In this section we compare 8 crystals that contain oxygen. With LDA in CP2K, we calculate their density and mean nearest-neighbour distance, which the table lists.

```
crystal    structure  density (g/cm³)  mean nearest-neighbour distance (Å)
TiO2        P6_3/mmc             1.87                                 1.79
GeC2O6          C222             3.51                                 1.41
Sc3GaO6           R3             4.63                                 1.99
CsK3Ag4O4       Imm2             4.74                                 2.23
MgZnO2        P4/mmm             5.38                                 2.11
CoAgO2          R-3m             8.15                                 2.06
TiSnPb2O6       Pmm2             8.83                                 2.02
BiOF            Pbcm             9.48                                 2.36
```

Of all the crystals here, BiOF shows the highest density, at 9.48 g/cm³, while TiO2 shows the lowest density, at 1.87 g/cm³. Most crystals follow one pattern here: the larger the mean nearest-neighbour distance, the higher the density.

CsK3Ag4O4 does not follow this trend. Its mean nearest-neighbour distance is larger than that of TiSnPb2O6 (2.23 Å against 2.02 Å), but its density is lower (4.74 g/cm³ against 8.83 g/cm³). With a mean nearest-neighbour distance of 1.99 Å for Sc3GaO6 and 2.02 Å for TiSnPb2O6, the two crystals are almost equal in this respect, yet the density is 4.63 g/cm³ for Sc3GaO6 and 8.83 g/cm³ for TiSnPb2O6.